### Films that contain aluminium: electron affinity, band gap and ionisation energy

The table lists the electron affinity, band gap and ionisation energy of 11 films that contain aluminium, calculated with PBE in CP2K. The structures used here are those relaxed with r2SCAN.

```
crystal            crystal structure    film  electron affinity (eV)  band gap (eV)  ionisation energy (eV)
Al3SbAs2(11-20)                 P3m1   6.2 Å                    4.84            0.2                     5.0
NbAlO4(010)                     Pbcn  16.9 Å                    4.13            2.6                     6.8
Al3AsPN(11-20)                  P3m1   3.7 Å                    4.01            1.7                     5.7
AlP(10-10)                  wurtzite  16.7 Å                    3.99            1.9                     5.9
AlGa2InSb4(11-20)                R3m   8.8 Å                    3.82            0.8                     4.6
AlGaIn3Sb5(11-20)                R3m   9.0 Å                    3.79            0.8                     4.6
Al4GaAs5(010)                     Cm   4.0 Å                    3.74            1.9                     5.7
Al2O3(11-20)                     R3m   7.5 Å                    3.27            3.3                     6.6
LuScAlN3(010)                   Imm2   9.0 Å                    2.89            0.6                     3.5
Li3Al2GaO6(010)                 C2/m  12.8 Å                    2.53            3.5                     6.0
Y2ScAlO6(11-20)                P-6m2   5.3 Å                    1.84            3.0                     4.8
```

Where the ionisation energy is higher, the band gap is mostly larger as well. Against this, Al3SbAs2(11-20) has a higher ionisation energy than AlGa2InSb4(11-20) (5.0 eV against 4.6 eV) but a smaller band gap (0.2 eV against 0.8 eV).